For 15 crystals that contain strontium, the table gives the effective electron mass, effective hole mass and minimum direct gap as calculated in FLEUR at the PBEsol level.

```
crystal	structure	electron mass (mₑ)	hole mass (mₑ)	minimum direct gap (eV)
SrMg2F6	P-3m1	0.492	3.052	6.4
SrH2	Pnma	0.593	2.433	3.7
SrF2	fluorite	0.508	2.140	7.0
SrClF	P4/nmm	0.545	1.429	5.7
BaSrTi2O6	Fm-3m	0.558	1.133	1.8
BaSrMgTeO6	F-43m	0.354	1.127	2.3
Sr2H2BrCl	P4mm	0.523	0.792	3.7
Sr3SO2	P-3m1	0.462	0.742	2.6
Sr2PCl	R-3m	0.445	0.706	1.5
CsSr2AsCl2	P-6m2	0.259	0.675	0.5
SrMg2N2	P-3m1	0.195	0.484	1.8
SrZnPF	P4/nmm	0.247	0.421	0.8
Sr4As2O	I4/mmm	0.246	0.347	1.2
SrMgSe2	R-3m	0.399	0.343	2.2
NaSrSb	P-62m	0.161	0.246	1.0
```

SrF2 has the largest minimum direct gap in the table, 7.0 eV, and CsSr2AsCl2 has the smallest minimum direct gap, 0.5 eV. The effective hole mass and the minimum direct gap tend to rise together: a larger effective hole mass usually comes with a larger minimum direct gap. CsSr2AsCl2 and SrMgSe2 go against this tendency. CsSr2AsCl2 has the larger effective hole mass (0.675 mₑ against 0.343 mₑ), yet its minimum direct gap is smaller: 0.5 eV against 2.2 eV. BaSrTi2O6 is another exception: it has the larger effective hole mass (1.133 mₑ against 0.742 mₑ for Sr3SO2), yet its minimum direct gap is smaller (1.8 eV against 2.6 eV). Averaged over the 4 crystals that contain fluorine, the minimum direct gap is 5.0 eV. For the rest it is 2.0 eV.